## Computed change in volume per atom and distance to the site's neighbours for a set of point defects in crystals that contain iron

We report the change in volume per atom and distance to the site's neighbours of 12 point defects in crystals that contain iron, calculated at the MACE-MPA-0 level with MACE 0.3.16.

| crystal | crystal structure | defect | change in volume (%) | mean distance to neighbours (Å) |
|---|---|---|---|---|
| AlFeO3 | R32 | Mn-doped, cell of 40 atoms | -0.2 | 1.98 |
| YFe3B4O12 | R32 | Co-doped, cell of 40 atoms | -0.2 | 2.05 |
| Fe5SiB2 | I4/mcm | Al-doped, cell of 32 atoms | 1.2 | 2.42 |
| V2MnFe | P4/mmm | 12.5% Cr | 0.5 | 2.49 |
| Fe | R-3m | 5% Co, +4.5% biaxial strain in the (111) plane | -0.1 | 2.50 |
| FeCo | CsCl type | 6.25% Ru | 0.9 | 2.52 |
| Fe9Co7 | Pm-3m | Zn-doped, cell of 32 atoms | 0.7 | 2.52 |
| NbFeSb | half-Heusler | W-doped, cell of 24 atoms | -0.5 | 2.53 |
| FeSb2 | Pnnm | 6.25% Sn | 0.2 | 2.63 |
| Fe3Sn | P6_3/mmc | 16.7% Zn | -2.3 | 2.65 |
| AlFeCu3Pd3 | P-4m2 | 8.33% Ga | 0.6 | 2.68 |
| Fe5CoRh4 | P4/m | 10% Pt | 1.4 | 2.69 |

Across the table, the change in volume per atom spans from -2.3 % in Fe3Sn with 16.7% Zn up to 1.4 % in Fe5CoRh4 with 10% Pt. For the crystals listed, knowledge of the change in volume per atom gives little indication of the distance to the site's neighbours. The 3 crystals that contain cobalt have a mean change in volume per atom of 1.0 %, compared with -0.1 % for the remainder.